**Ionisation energy, minimum direct gap and electron affinity of films that contain silicon**

Let's start with the table. It has 19 films that contain silicon, and the ionisation energy, minimum direct gap and electron affinity for each come from calculations with HSE06@PBE in GPAW. The structures weren't relaxed again. They had been relaxed with PBEsol before.

\begin{tabular}{lrrrrr}
\hline
crystal & crystal structure & film & ionisation energy (eV) & minimum direct gap (eV) & electron affinity (eV) \\
\hline
SiCO4(110) & C222\_1 & 13.3 Å & 10.060 & 5.160 & 4.901 \\
ZnSiO3(100) & C2/m & 5.9 Å & 8.221 & 4.575 & 3.829 \\
LaTaSi2O8(100) & I-4m2 & 10.3 Å & 8.156 & 5.012 & 3.216 \\
MgSiO3(100) & – & 10 Å, Si at the surface & 7.892 & 5.031 & 2.875 \\
Y2Si2O7(110) & C2/m & 5.4 Å & 7.460 & 5.468 & 2.010 \\
Mg2BeSi3N6(110) & – & 10 Å, Be at the surface & 7.238 & 4.274 & 3.045 \\
Si7Se2O12(0001) & – & 13 Å, Se at the surface & 7.173 & 3.623 & 3.550 \\
Si2SeO3(0001) & – & 7 Å, Se at the surface & 7.162 & 3.528 & 3.635 \\
LiSiNO(100) & Pca2\_1 & 7.8 Å & 7.007 & 5.012 & 1.995 \\
Y2HfSiO7(010) & Cm & 13.8 Å & 6.881 & 5.599 & 1.395 \\
ZrSiN2F2(010) & – & 7 Å, F at the surface & 6.731 & 4.069 & 2.665 \\
CsRbSiI5Br(010) & Imm2 & 11.9 Å & 6.123 & 1.127 & 4.996 \\
ZrSiSeO3(110) & – & 9 Å, Se at the surface & 5.786 & 2.948 & 3.356 \\
MgSiN2(100) & Pna2\_1 & 13.2 Å & 5.721 & 3.652 & 2.159 \\
MgSiAs2(110) & I-42d & 8.4 Å & 5.589 & 1.552 & 4.055 \\
SiC3(11-20) & R3m & 5.6 Å & 5.557 & 1.211 & 4.361 \\
SiGe(001) & C2/m & 13.4 Å, H-capped & 5.055 & 1.824 & 3.442 \\
Li2CdSiO4(100) & C2/m & 19.2 Å & 3.946 & 3.380 & 0.810 \\
ZrSiC2(10-10) & P6\_3mc & 14.2 Å & 3.500 & 0.890 & 2.807 \\
\hline
\end{tabular}

A crystal with a higher ionisation energy here usually also has a larger minimum direct gap, though it isn't a strict rule. Against the trend, ZnSiO3(100) has a higher ionisation energy than Y2HfSiO7(010), 8.221 eV against 6.881 eV, and a minimum direct gap that is smaller, 4.575 eV against 5.599 eV. The minimum direct gap spans from 0.890 eV for ZrSiC2(10-10) up to 5.599 eV for Y2HfSiO7(010).